I ran r2SCAN calculations in VASP 6.6.1 for 6 crystals that contain silicon, and the table gives the resulting net spin moments per atom. These values refer to structures relaxed beforehand with PBE+U. For clarity, the mean atomic mass is derived from the formula and is not a calculated result.

<table>
<tr><th>crystal</th><th>net moment per atom (μB)</th><th>mean atomic mass (u)</th></tr>
<tr><td>CrFe2Si2O8 (P-1)</td><td>0.03</td><td>27</td></tr>
<tr><td>Li2MnSi2O6 (C2/c)</td><td>0.46</td><td>20</td></tr>
<tr><td>SrMn2Si2O8 (P1)</td><td>0.61</td><td>29</td></tr>
<tr><td>Mn2SiO5 (Cmc2_1)</td><td>1.00</td><td>27</td></tr>
<tr><td>SrMnSi3O9 (P-6c2)</td><td>0.00</td><td>26</td></tr>
<tr><td>Fe2Si4Pb3O14 (P321)</td><td>0.00</td><td>47</td></tr>
</table>

In this set of crystals, the mean atomic mass and the net spin moment per atom do not appear to be related in any clear way.